**The mean nearest-neighbour distance, minimum direct gap, ionisation energy and surface energy of films that contain antimony**

Each row of the table is one of 9 films that contain antimony. The columns give the mean nearest-neighbour distance, minimum direct gap, ionisation energy and surface energy from r2SCAN+D3(BJ)-ATM calculations. The unnamed code was used for all of them.

```
crystal           crystal structure    film  mean nearest-neighbour distance (Å)  minimum direct gap (eV)  ionisation energy (eV)  surface energy (J/m²)
BSbO4(110)                 I4_1/amd   4.4 Å                                1.599                     2.09                    8.40                   1.49
Ga2SbP(11-20)                   R3m   6.2 Å                                2.415                     0.50                    5.12                   0.73
Ga2BSbAs2(11-20)               P3m1   3.9 Å                                2.231                     1.76                    5.33                   0.70
AlInSbAs(11-20)                P3m1  10.9 Å                                2.536                     1.25                    5.20                   0.63
Ga2SbAs(11-20)                 P3m1   8.4 Å                                2.474                     1.53                    5.15                   0.58
GaInSb2(100)                 Pmn2_1   8.9 Å                                2.685                     1.09                    4.77                   0.56
In4CdSb4S(11-20)                R3m   9.1 Å                                2.713                     1.23                    4.95                   0.46
AgSbS(100)                     Pnma   6.2 Å                                2.438                     1.14                    4.93                   0.39
RbSbF6(11-20)                   R-3   7.7 Å                                2.005                     6.43                   10.20                   0.19
```

A higher ionisation energy usually means a larger minimum direct gap in this table. The link is a tendency, not an exact one. Ga2SbP(11-20) and AgSbS(100) do not fit the tendency. Ga2SbP(11-20) has a higher ionisation energy (5.12 eV, against 4.93 eV for AgSbS(100)). Its minimum direct gap is smaller all the same (0.50 eV, against 1.14 eV). RbSbF6(11-20) has the largest minimum direct gap here, 6.43 eV. Ga2SbP(11-20) has the smallest, 0.50 eV.